Calculations with PBE in VASP 6.6.1 gave the maximum atomic spin moment and volume per atom listed here for 13 crystals of space group P-1. No calculation is needed for the mean atomic mass, which follows from the formula.

| crystal | max. spin moment of an atom (μB) | volume per atom (Å³) | mean atomic mass (u) |
|---|---|---|---|
| Fe2OsSi2P10 | 0.0 | 15.1 | 44.5 |
| NiAsP3 | 0.0 | 16.8 | 45.3 |
| Li2CuW2O8 | 0.6 | 11.3 | 44.1 |
| Al6Co2Mo3 | 1.1 | 14.3 | 51.6 |
| TaNbV2O8 | 1.7 | 11.2 | 42.0 |
| Mg3Al2Fe4 | 2.1 | 14.9 | 38.9 |
| SrMn4As6 | 2.9 | 18.8 | 68.8 |
| Li3MnGe4 | 3.1 | 16.5 | 45.8 |
| Cr3SnAs7 | 3.2 | 21.9 | 72.7 |
| MnIn5Rh2 | 3.5 | 19.7 | 104.4 |
| MnAlO3 | 3.5 | 9.7 | 26.0 |
| LiMn2CuO4 | 3.7 | 12.0 | 30.5 |
| Ba3Mn4Bi8 | 3.7 | 31.7 | 153.6 |

Within this table, the volume per atom does not follow the maximum atomic spin moment in any clear way. Averaged over the 6 crystals that contain manganese, the maximum atomic spin moment is 3.4 μB. For the rest it is 1.2 μB. PBE usually gives volumes slightly larger than measured, and therefore densities slightly too low.